Below are 10 crystals of space group Pnnm with their formation energy and maximum atomic spin moment, as calculated using VASP 6.6.1 with PBE.

```
crystal     formation energy (eV/atom)  max. spin moment of an atom (μB)
LuV4Sn2                          -0.03                              0.54
Ta6Mn4Au5                         0.03                              3.17
Cr2TlB2                           0.32                              1.91
V2NiB2                           -0.63                              0.00
V2CoBC                           -0.41                              0.01
Cr2IrB2                          -0.38                              0.00
MnCr2B2                          -0.43                              0.00
Ca2GaNiGe2                       -0.46                              0.00
V2CoC2                           -0.11                              0.00
YFe4Ge2                          -0.33                              2.26
```

As a general tendency, a larger maximum atomic spin moment goes with a higher formation energy in this table. Against the tendency, V2CoBC shows a larger maximum atomic spin moment than V2CoC2 (0.01 μB vs. 0.00 μB), while its formation energy is lower (-0.41 eV/atom vs. -0.11 eV/atom). Splitting the table, the 4 crystals that contain vanadium average 0.14 μB in maximum atomic spin moment, while the remaining ones average 1.22 μB.